# Density and lattice parameter a for a set of crystals of the Cu3Au type that contain palladium

For this exercise I calculated the density and lattice parameter a of 18 crystals of the Cu3Au type that contain palladium with PET-OMat-S, running UPET, and collected the results in the table below. The mean atomic mass column is taken from the formula, not from the calculations.

| crystal | density (g/cm³) | a (Å) | mean atomic mass (u) |
|---|---|---|---|
| Pd3Ir | 14.18 | 3.9131 | 128 |
| Pd3Pt | 13.93 | 3.9429 | 129 |
| TaPd3 | 13.23 | 3.9742 | 125 |
| HfPd3 | 12.85 | 4.0070 | 124 |
| LuPd3 | 12.12 | 4.0761 | 124 |
| PdRh3 | 12.02 | 3.8562 | 104 |
| NiPd3 | 10.99 | 3.8509 | 94 |
| CoPd3 | 10.90 | 3.8627 | 95 |
| FePd3 | 10.60 | 3.8878 | 94 |
| Ag3Pd | 10.44 | 4.0896 | 108 |
| Ni3Pd | 9.77 | 3.6341 | 71 |
| AlPd3 | 9.67 | 3.9032 | 87 |
| Cu3Pd | 9.66 | 3.7100 | 74 |
| Cd3Pd | 9.53 | 4.2601 | 111 |
| LiPd3 | 9.30 | 3.8765 | 82 |
| MgPd3 | 9.13 | 3.9680 | 86 |
| Fe3Pd | 8.80 | 3.7255 | 68 |
| V3Pd | 7.67 | 3.8279 | 65 |

As a rule, where the mean atomic mass is higher, the lattice parameter a is larger too. There are exceptions, such as Pd3Ir and Ag3Pd: Pd3Ir has the higher mean atomic mass (128 u against 108 u), yet its lattice parameter a is smaller (3.9131 Å against 4.0896 Å).